Band gaps of crystals of space group Pm that contain oxygen

We ran HSE06@PBE calculations in GPAW 26.7.0 on 10 crystals of space group Pm that contain oxygen, and what you see in the table are the resulting band gaps. Before these calculations, the crystal structures had already been relaxed with PBEsol. Keep in mind that the mean atomic mass comes from the formula, not from the calculations.

```
crystal         band gap (eV)  mean atomic mass (u)
Li4H8Br3ClO4              5.9                 18.75
CsLiH2O2                  4.7                 28.98
RbNaH2O2                  4.3                 23.75
Zn2AlGa2InO8              3.4                 38.57
Mg2Zn4Ga3InO12            2.7                 37.55
TaNbSb2O10                2.6                 48.38
MgZnCd2O4                 2.0                 47.31
MgCd3O4                   1.6                 53.19
ZnBe3SeO3                 1.3                 27.42
Tl2S3N2O3                 1.2                 58.10
```

The band gap spans from 1.2 eV for Tl2S3N2O3 up to 5.9 eV for Li4H8Br3ClO4. A crystal with a higher mean atomic mass here usually has a smaller band gap, though it isn't a strict rule. Not every crystal fits, though. Zn2AlGa2InO8 has a mean atomic mass of 38.57 u against 27.42 u for ZnBe3SeO3, but its band gap, at 3.4 eV, is larger than the 1.3 eV of ZnBe3SeO3.